**Mean nearest-neighbour distance and minimum direct gap across crystals of space group P3m1**

Here are the mean nearest-neighbour distance and minimum direct gap of 10 crystals of space group P3m1, as obtained from PBE calculations with VASP.

```
crystal      mean nearest-neighbour distance (Å)  minimum direct gap (eV)
MgZn7O8                                    2.001                     0.88
Si5PbC6                                    1.909                     0.88
SiGe2C3                                    1.938                     3.25
Al2InB3N6                                  1.671                     0.69
MgGeO2                                     2.014                     1.75
CaZn2HgS4                                  2.451                     0.99
Ba2SrTi3O9                                 2.056                     2.62
MgZn5Hg2Te8                                2.718                     0.29
YAlP2                                      2.467                     1.65
AlAgS2                                     2.425                     1.81
```

There is no clear trend between the mean nearest-neighbour distance and the minimum direct gap here. Si5PbC6 and SiGe2C3 have nearly the same mean nearest-neighbour distance (1.909 Å and 1.938 Å), but clearly different minimum direct gaps: 0.88 eV and 3.25 eV.